Using VASP with LDA, the density and volume per atom were calculated for 8 crystals that contain lithium. The table below shows what came out. The column with the mean atomic mass is different from the others, because it depends only on the formula and not on any calculation.

```
crystal    structure  density (g/cm³)  volume per atom (Å³)  mean atomic mass (u)
Li5Pb3         Im-3m             7.12                 19.13                    82
Li5Pb3          Fmmm             6.67                 20.42                    82
LiZn3          Fm-3m             6.37                 13.23                    51
LiSc          P4/mmm             2.14                 20.15                    26
Li3SCl         Pm-3m             1.63                 17.96                    18
Li3Mg     Cu3Au type             1.00                 18.81                    11
Li3HS          Pm-3m             1.77                 10.13                    11
LiH      zinc blende             0.73                  9.07                     4
```

The density spans a range from 0.73 g/cm³ for LiH up to 7.12 g/cm³ for Li5Pb3 (Im-3m). These are the lowest and highest values in the table. The density and the mean atomic mass tend to go together here. In most cases, a crystal whose density is higher also has a mean atomic mass that is higher, although there can be exceptions.

We can see an exception when we compare Li3HS with Li3SCl. Li3HS has the higher density (1.77 g/cm³ against 1.63 g/cm³), and yet its mean atomic mass of 11 u is lower than the 18 u of Li3SCl. Although the atoms in Li3SCl are heavier than those in Li3HS, Li3SCl is still the less dense of the two. This follows from density being the mean atomic mass divided by the volume per atom: in Li3SCl each atom takes up 17.96 Å³, compared with 10.13 Å³.

It is good to know that volumes from LDA tend to be slightly smaller than measured values. As a result, the densities come out slightly too high.